For 14 crystals of two elements, the table gives the mean nearest-neighbour distance, Fermi velocity and density as we calculate them with RPBE, using SIESTA. We add the mean atomic mass from the formula. It is not a result of the calculations.

```
crystal,structure,mean atomic mass (u),mean nearest-neighbour distance (Å),mean Fermi velocity (×10⁵ m/s),density (g/cm³)
V2Co,antifluorite,53.6,2.42,2.26,6.097
Pt2O,CdI2 type,135.4,2.36,2.80,16.085
Hf2Cu,I4/mmm,140.2,2.88,3.64,12.036
TaGe,zinc blende,126.8,2.55,3.71,8.208
Al3W,I4/mmm,66.2,2.72,3.77,7.170
Zr2Cu,I4/mmm,82.0,2.89,3.92,6.819
Zr2Ag,I4/mmm,96.8,3.08,4.02,7.283
Hf2Ag,I4/mmm,155.0,3.06,4.53,12.054
HfH2,I4/mmm,60.2,2.07,4.58,11.163
HfN,NiAs type,96.2,2.32,4.96,12.836
IrW,P4/mmm,188.0,2.79,7.79,20.396
MgB2,P6/mmm,15.3,2.04,8.24,2.568
TaC,rock salt,96.5,2.25,9.54,14.117
SiGe2,fluorite,57.8,2.73,10.87,4.579
```

Sorting by Fermi velocity leaves the mean nearest-neighbour distance without a clear pattern. The Fermi velocity of Hf2Ag is 4.53 ×10⁵ m/s and that of HfH2 is 4.58 ×10⁵ m/s, almost the same, yet the mean nearest-neighbour distance differs clearly, 3.06 Å against 2.07 Å.